For 18 crystals that contain magnesium, density and volume per atom were calculated with rSCAN using GPAW 26.7.0. The results are listed below.

| crystal | structure | density (g/cm³) | volume per atom (Å³) |
|---|---|---|---|
| MgO | rock salt | 3.61 | 9.3 |
| MgZnO2 | P3m1 | 4.29 | 11.8 |
| MgC2 | I4/mmm | 2.19 | 12.2 |
| MgH4Cl2O2 | C2/m | 1.94 | 12.5 |
| Mg2Cu2AsP | P-6m2 | 4.79 | 16.3 |
| MgS | rock salt | 2.67 | 17.6 |
| MgS2 | Pa-3 | 2.59 | 18.9 |
| Mg2SeS | P4/mmm | 3.48 | 19.0 |
| Mg2AgGe | F-43m | 4.99 | 19.1 |
| Mg2Pt | antifluorite | 6.67 | 20.2 |
| MgSe | rock salt | 4.19 | 20.5 |
| MgZnS2 | P3m1 | 3.04 | 21.0 |
| MgCdS2 | P3m1 | 3.48 | 23.9 |
| MgHgS2 | P3m1 | 4.92 | 24.4 |
| CaMg3 | Fm-3m | 1.80 | 26.1 |
| LaMg3 | Fm-3m | 3.33 | 26.4 |
| MgHgTeSe | R3m | 5.76 | 31.1 |
| MgTe | wurtzite | 3.73 | 33.8 |

Values of density range from 1.80 g/cm³ for CaMg3 to 6.67 g/cm³ for Mg2Pt. The data show no consistent pattern between density and volume per atom. Density is the mean atomic mass divided by the volume per atom. With mass in u and volume in Å³, multiplying by 1.6605 gives g/cm³. Density shows no steady trend down the group: MgO 3.61 g/cm³, MgS 2.67 g/cm³, MgSe 4.19 g/cm³.

Calculations like these say nothing about whether every crystal here can be made, and some are known only on paper.